In the table, calculated values of the density and volume per atom are given for 11 crystals that contain sulfur. The calculations were performed with VASP at the PBE level. The mean atomic mass was determined from the formula of each crystal, not from the calculations.

| crystal | structure | density (g/cm³) | volume per atom (Å³) | mean atomic mass (u) |
|---|---|---|---|---|
| ZrTi3S5O3 | Amm2 | 3.41 | 17.97 | 37 |
| Be3Cd2TeS4 | R3m | 4.16 | 20.27 | 51 |
| KTaSO2 | P4/mmm | 5.81 | 16.23 | 57 |
| Cr4FeCuS8 | F-43m | 3.99 | 17.37 | 42 |
| EuTlSeS | R3m | 6.68 | 29.04 | 117 |
| Pb3Se2S | P-3m1 | 7.74 | 29.03 | 135 |
| GeSnSeS | Pm | 5.13 | 24.49 | 76 |
| Li4SO | P4/mmm | 1.79 | 11.72 | 13 |
| W2MoS9 | Cmmm | 3.71 | 28.04 | 63 |
| Ge8Te3Se3S2 | Pmm2 | 5.33 | 24.63 | 79 |
| WSnS5 | I4mm | 3.24 | 33.90 | 66 |

- A tendency is observed for the mean atomic mass to be higher where the volume per atom is larger.
- Not every pair fits. For ZrTi3S5O3 the volume per atom is 17.97 Å³ and the mean atomic mass is 37 u. For KTaSO2 they are 16.23 Å³ and 57 u. The mean atomic mass of ZrTi3S5O3 is lower, although its volume per atom is larger.
- For W2MoS9 relative to GeSnSeS, too, the tendency is not observed. With 28.04 Å³ against 24.49 Å³, the volume per atom of W2MoS9 is larger, whereas its mean atomic mass of 63 u is lower than the value of 76 u found for GeSnSeS.
- Of all entries, WSnS5 has the largest volume per atom and Li4SO the smallest, with 33.90 Å³ and 11.72 Å³ respectively.
- The 3 crystals that contain oxygen have a mean volume per atom of 15.31 Å³, while the mean for the others is 25.85 Å³.